The values in the following table are effective hole mass and minimum direct gap for 7 crystals of space group P3m1 that contain nitrogen, all computed with RPBE in SIESTA. The structures used here come from earlier relaxations with PBEsol.

| crystal | hole mass (mₑ) | minimum direct gap (eV) |
|---|---|---|
| AlB3P2N2 | 0.39 | 1.1 |
| ScGaInN3 | 0.68 | 1.9 |
| Al5InN6 | 0.77 | 1.6 |
| AlGaIn4N6 | 0.22 | 0.4 |
| YGa3In2N6 | 0.43 | 0.8 |
| Ga3In2BN6 | 0.42 | 0.8 |
| ScGa3In2N6 | 0.54 | 0.9 |

Broadly, a larger minimum direct gap comes with a larger effective hole mass in this table, although the pattern is not strict. AlB3P2N2 and YGa3In2N6 go against this tendency. AlB3P2N2 has the larger minimum direct gap (1.1 eV against 0.8 eV), yet its effective hole mass is smaller (0.39 mₑ against 0.43 mₑ).

Whether all of these crystals can be made is not something these calculations can tell. Some exist only on paper.